Using VASP with LAK, the maximum atomic spin moment, degree of spin polarisation near the Fermi level and Fermi velocity were calculated for 10 crystals of space group Cmmm, and the table below presents them side by side. The structures used here were not relaxed with the same method but had been relaxed beforehand with PBEsol. The mean atomic mass given in the table is not a result of the calculations but follows directly from the chemical formula.

| crystal | max. spin moment of an atom (μB) | degree of spin polarisation (%) | mean atomic mass (u) | mean Fermi velocity (×10⁵ m/s) |
|---|---|---|---|---|
| FeNi3 | 3.1 | 67 | 57.98 | 3.9 |
| Fe3Pd | 3.0 | 66 | 68.49 | 3.6 |
| Co3Pd | 2.1 | 65 | 70.80 | 4.0 |
| CoAg | 2.1 | 49 | 83.40 | 5.7 |
| MnNi2Pt | 3.8 | 41 | 91.85 | 4.6 |
| FeNi2Pt | 3.2 | 55 | 92.08 | 4.3 |
| Ni3Pt | 1.0 | 45 | 92.79 | 4.4 |
| AgRu | 1.5 | 22 | 104.47 | 6.8 |
| Ni2PdPt | 1.0 | 70 | 104.72 | 3.6 |
| IrRu | 1.1 | 8 | 146.64 | 7.4 |

On the whole, the Fermi velocity and the degree of spin polarisation near the Fermi level move in opposite directions: where the Fermi velocity is higher, the degree of spin polarisation near the Fermi level is mostly lower, with some exceptions. A counterexample is provided by FeNi3, whose Fermi velocity of 3.9 ×10⁵ m/s is higher than the 3.6 ×10⁵ m/s of Fe3Pd, while its degree of spin polarisation near the Fermi level (67 %) is nevertheless higher than the 66 % of Fe3Pd. A mean Fermi velocity of 3.7 ×10⁵ m/s is found for the 3 crystals that contain palladium, against 5.3 ×10⁵ m/s for all the rest.